Using GPAW 26.7.0 and r2SCAN, we determined the maximum gap near the Fermi level and distance to the site's neighbours of 8 point defects in crystals that contain selenium. The table summarizes these results.

```
crystal  crystal structure                            defect  max. gap near the Fermi level (eV)  mean distance to neighbours (Å)
GaSe                     –  I-doped, sheet, cell of 36 atoms                               2.230                             2.81
Zn2SeS              P6_3mc        Al-doped, cell of 32 atoms                               2.048                             2.38
WSeS                     –                   8.33% Bi, sheet                               1.583                             2.87
Ga2TeSe                  –                   12.5% Cd, sheet                               1.340                             2.74
HfSeS                    –  I-doped, sheet, cell of 27 atoms                               1.293                             3.02
Hf3SeS5                  –                      5% As, sheet                               1.185                             2.68
MoSe2                    –                      25% V, sheet                               0.723                             2.49
Ge2TeSe                R3m        As-doped, cell of 28 atoms                               0.427                             2.83
```

The calculations placed I-doped HfSeS at the top of the range in distance to the site's neighbours, with 3.02 Å, and Al-doped Zn2SeS at the bottom, with 2.38 Å. The values gave no indication of a clear link between the maximum gap near the Fermi level and the distance to the site's neighbours.